# Effective electron mass and volume per atom in crystals of three elements, calculated values

Values of effective electron mass and volume per atom for 11 crystals of three elements. They were calculated in GPAW with SCAN. The mean atomic mass is not a calculated result. It follows from the formula.

| crystal | structure | electron mass (mₑ) | volume per atom (Å³) | mean atomic mass (u) |
|---|---|---|---|---|
| ZnCd3S4 | P-43m | 0.16 | 23.51 | 66.4 |
| ScInN2 | P3m1 | 0.21 | 14.84 | 46.9 |
| NaGaS2 | I-42d | 0.31 | 22.81 | 39.2 |
| Cs2PtC2 | P-3m1 | 0.31 | 28.89 | 97.0 |
| K3SeF | Pm-3m | 0.31 | 26.03 | 43.1 |
| GaBP2 | P3m1 | 0.32 | 15.90 | 35.6 |
| CaZn2P2 | P-3m1 | 0.33 | 18.86 | 46.6 |
| SiGeO4 | Cmmm | 0.35 | 8.57 | 27.5 |
| NaAlO2 | P6_3/mmc | 0.40 | 11.11 | 20.5 |
| NaTaN2 | R-3m | 0.61 | 11.83 | 58.0 |
| NaNbN2 | R-3m | 0.63 | 11.85 | 36.0 |

Effective electron mass ranges from 0.16 mₑ for ZnCd3S4 to 0.63 mₑ for NaNbN2. A larger volume per atom mostly goes with a smaller effective electron mass in this table. An example that breaks the trend is NaNbN2, whose volume per atom of 11.85 Å³ is larger than the 8.57 Å³ of SiGeO4, but whose effective electron mass of 0.63 mₑ is larger than the 0.35 mₑ of SiGeO4.